### Point defects in crystals that contain tungsten, calculated distance to the site's neighbours and density of states near the Fermi level

This table holds calculated distance to the site's neighbours and density of states near the Fermi level for 8 point defects in crystals that contain tungsten. The method was PBE, and the program was VASP.

| crystal | crystal structure | defect | mean distance to neighbours (Å) | DOS within 0.4 eV of the Fermi level (states/eV per atom) |
|---|---|---|---|---|
| TaWMo2 | Heusler | Nb-doped, cell of 32 atoms | 2.80 | 0.490 |
| WB | I4_1/amd | 12.5% P | 2.11 | 0.374 |
| VW | Cmmm | 6.25% Ti | 2.72 | 0.905 |
| TiAl4W | I-4m2 | Nb-doped, cell of 24 atoms | 2.85 | 0.567 |
| ReWO6 | P4/mmm | Ta-doped, cell of 32 atoms | 1.97 | 0.148 |
| TaWCN | Pmm2 | 25% Bi | 2.42 | 0.286 |
| WC | WC type | 5.56% Mo | 2.21 | 0.159 |
| WB2 | P6_3/mmc | 12.5% Cl | 2.55 | 0.366 |

Of all entries, VW with 6.25% Ti shows the highest density of states near the Fermi level, 0.905 states/eV per atom. At the other end is Ta-doped ReWO6, with 0.148 states/eV per atom. In most cases, where the distance to the site's neighbours is larger, the density of states near the Fermi level is higher. The trend fails for TaWCN with 25% Bi against WB with 12.5% P. Distance to the site's neighbours: 2.42 Å and 2.11 Å. Density of states near the Fermi level: 0.286 states/eV per atom and 0.374 states/eV per atom. The density of states near the Fermi level of TaWCN with 25% Bi is lower despite the larger distance to the site's neighbours.